Below are calculated melting point, mean nearest-neighbour distance and formation energy for 9 crystals that contain gallium. The method throughout is r2SCAN, and the code is VASP 6.6.1. Melting points come from a machine-learned potential, with a correction to r2SCAN. The mean atomic mass is not a calculated result. It follows directly from the formula.

```
crystal    structure  mean atomic mass (u)  melting point (K)  mean nearest-neighbour distance (Å)  formation energy (eV/atom)
AgGaS2         I-42d                    60             1296.7                                2.353                       −0.64
GaNi       CsCl type                    64             1285.1                                2.492                       −0.38
GaAgSe2        I-42d                    84             1111.6                                2.480                       −0.54
ZrGa3         I4/mmm                    75             1476.8                                2.796                       −0.52
GaP      zinc blende                    50             1740.7                                2.361                       −0.52
Ti3Ga       P6_3/mmc                    53             1517.8                                2.785                       −0.36
GaBi     zinc blende                   139              602.6                                2.751                       −0.02
GaIr       CsCl type                   131             1517.5                                2.623                       −0.44
Ga3Pt2         P-3m1                   120             1044.9                                2.524                       −0.65
```

Where the melting point is higher, the mean atomic mass is usually lower. Take GaIr (melting point 1517.5 K, mean atomic mass 131 u) and GaNi (melting point 1285.1 K, mean atomic mass 64 u). The first has the higher melting point, but its mean atomic mass is higher, which goes against the trend. Ti3Ga and GaIr have nearly the same melting point, 1517.8 K and 1517.5 K, but clearly different values of the mean atomic mass, 53 u and 131 u.